## Crystals of two elements and their band gap, mean nearest-neighbour distance and density

The table below lists the band gap, mean nearest-neighbour distance and density of 10 crystals of two elements, as calculated with HISS in the unnamed plane-wave code. Mean atomic masses are fixed by the chemical formula and therefore require no calculation.

| crystal | band gap (eV) | mean nearest-neighbour distance (Å) | mean atomic mass (u) | density (g/cm³) |
|---|---|---|---|---|
| W3Mo (Fm-3m) | 0.0 | 2.7286 | 161.9 | 17.187 |
| HfW2 (cubic Laves) | 0.0 | 2.8319 | 182.1 | 16.698 |
| HfMo2 (cubic Laves) | 0.0 | 2.8127 | 123.5 | 11.558 |
| InPd5 (P-62m) | 0.0 | 2.7993 | 107.8 | 11.471 |
| PbS (rock salt) | 1.0 | 2.9753 | 119.6 | 7.542 |
| SnO2 (rutile) | 4.4 | 2.0414 | 50.2 | 7.092 |
| Mg2Ge3 (C2/m) | 0.0 | 2.8569 | 53.3 | 4.583 |
| MgO (rock salt) | 7.9 | 2.0935 | 20.2 | 3.647 |
| AlN (wurtzite) | 6.8 | 1.8777 | 20.5 | 3.325 |
| Mg2C3 (C2/m) | 2.7 | 1.6759 | 16.9 | 2.617 |

A higher mean atomic mass is usually accompanied by a smaller band gap in this table. Not every pair follows the trend. PbS, whose mean atomic mass is higher than that of Mg2Ge3 (119.6 u versus 53.3 u), has a band gap of 1.0 eV, which is larger than the 0.0 eV found for Mg2Ge3. The same irregularity appears in the comparison of AlN with Mg2C3, where AlN combines the higher mean atomic mass (20.5 u, against 16.9 u) with a band gap that is larger (6.8 eV, against 2.7 eV).